**Calculated maximum shift of a host atom, outward shift of the neighbours and defect formation energy of gallium vacancies**

For 16 gallium vacancies, the maximum shift of a host atom, outward shift of the neighbours and defect formation energy were calculated with MACE-MPA-0, using MACE 0.3.16. The results are given in the table below.

| crystal | crystal structure | defect | max. shift of a host atom (Å) | mean outward shift of neighbours (Å) | defect formation energy (eV) |
|---|---|---|---|---|---|
| Ga2CS | P3m1 | Ga vacancy (4-fold site), +2% biaxial strain in the (0001) plane, cell of 35 atoms | 0.32 | 0.316 | 1.1 |
| Al2Ga4PN5 | P3m1 | Ga vacancy (site 4 of 4), cell of 35 atoms | 0.58 | 0.306 | 5.3 |
| CaGa2O4 | spinel | Ga vacancy, cell of 27 atoms | 0.38 | 0.302 | 7.9 |
| Sc3AlGa2N6 | Cm | Ga vacancy (site 2 of 2), cell of 35 atoms | 0.29 | 0.226 | 3.8 |
| GaInO3 | P6_3/mmc | Ga vacancy, cell of 29 atoms | 0.19 | 0.180 | 8.7 |
| AlGaCu2O4 | P-3m1 | Ga vacancy, cell of 31 atoms | 0.11 | 0.106 | 6.1 |
| GaAs | NiAs type | Ga vacancy, cell of 35 atoms | 0.34 | 0.022 | 1.1 |
| Mn2Al2GaGe | P4mm | Ga vacancy, cell of 23 atoms | 0.14 | -0.044 | 2.0 |
| Nb3Ga2 | P4/mbm | Ga vacancy, cell of 29 atoms | 0.13 | -0.054 | 2.8 |
| Hf6Ga2Fe | P-62m | Ga vacancy, cell of 26 atoms | 0.27 | -0.067 | 2.7 |
| Ga7Te10 | R32 | Ga vacancy (site 3 of 3), cell of 33 atoms | 1.45 | -0.149 | 0.7 |
| AlGa5P6 | Pm | Ga vacancy (site 4 of 5), cell of 23 atoms | 0.17 | -0.163 | 2.8 |
| AlGa3In2P6 | Cm | Ga vacancy (site 3 of 3), cell of 23 atoms | 0.22 | -0.164 | 3.0 |
| Al2Ga6AsP7 | P3m1 | Ga vacancy (site 5 of 6), cell of 47 atoms | 0.46 | -0.199 | 3.2 |
| Ga2AsP | P-4m2 | Ga vacancy, cell of 31 atoms | 0.37 | -0.222 | 2.5 |
| GaAlAs2 | P-4m2 | Ga vacancy, cell of 31 atoms | 0.25 | -0.247 | 2.8 |

Among these crystals, the maximum shift of a host atom of the Ga vacancy in Ga7Te10 is the largest, at 1.45 Å. That of the Ga vacancy in AlGaCu2O4 is the smallest, at 0.11 Å. No clear connection between the maximum shift of a host atom and the defect formation energy can be seen among these crystals. All defects considered are neutral. Their energies are given for atoms exchanged with the pure elements.